The following 10 crystals of space group R3m are listed with their minimum direct gaps, as calculated with r2SCAN0 in the program VASP 6.6.1. All structures used here had previously been relaxed with PBE. The mean atomic mass follows from the formula alone and does not come from the calculations.

```
crystal     minimum direct gap (eV)  mean atomic mass (u)
CaTiO3                          5.7                    27
SrZrHfSnO6                      5.7                    57
BaTiO3                          5.5                    47
ZrTiPb2O6                       5.4                    65
SrTiO3                          5.1                    37
PbTiO3                          4.7                    61
Zn3CdTe4                        2.6                   102
Zn7Te5Se2                       2.4                    90
ZnHgSeS                         1.5                    94
GaInAs2                         1.0                    84
```

The series CaTiO3 5.7 eV, SrTiO3 5.1 eV, BaTiO3 5.5 eV differs only in one element, taken from successive rows of the same group. The minimum direct gap does not follow a steady trend along it. On the whole, the crystals whose minimum direct gap is larger are those whose mean atomic mass is lower. Zn3CdTe4 and GaInAs2 go against this tendency. The minimum direct gap of Zn3CdTe4 is larger (2.6 eV against 1.0 eV), while its mean atomic mass is higher: 102 u against 84 u.

Whether every one of these crystals can actually be made is not something these calculations reveal. Some are known only on paper.